For each of 8 point defects in crystals that contain oxygen, the table lists the maximum gap near the Fermi level and pair interaction energy. These are computed values, obtained with HSE06 as implemented in the unnamed code.

| crystal | crystal structure | defect | max. gap near the Fermi level (eV) | pair interaction energy, negative for attraction (eV) |
|---|---|---|---|---|
| GaAgO2 | R-3m | far pair of Al dopants, cell of 52 atoms | 2.2 | -0.006 |
| Si2N2O | Cmc2_1 | close pair of Nb dopants, cell of 40 atoms | 2.3 | -0.879 |
| LuVO4 | I4_1/a | middle pair of Se dopants, cell of 24 atoms | 2.5 | -1.617 |
| Ca2Ta2O7 | Fd-3m | middle pair of S dopants, cell of 44 atoms | 2.5 | -2.258 |
| LiC2O2 | C2/m | middle pair of P dopants, cell of 50 atoms | 3.1 | -1.419 |
| BeO | wurtzite | close pair of P dopants, cell of 32 atoms | 3.9 | -4.804 |
| Mg2GeO4 | spinel | middle pair of Cd dopants, cell of 56 atoms | 4.5 | -0.176 |
| Y3TaO7 | Cmcm | far pair of La dopants, cell of 44 atoms | 5.3 | -0.030 |

No crystal in the table exceeds the pair interaction energy of GaAgO2 (far pair of Al dopants), which is -0.006 eV, and none falls below that of BeO (close pair of P dopants), which is -4.804 eV. In this table, the maximum gap near the Fermi level and the pair interaction energy show no clear relation.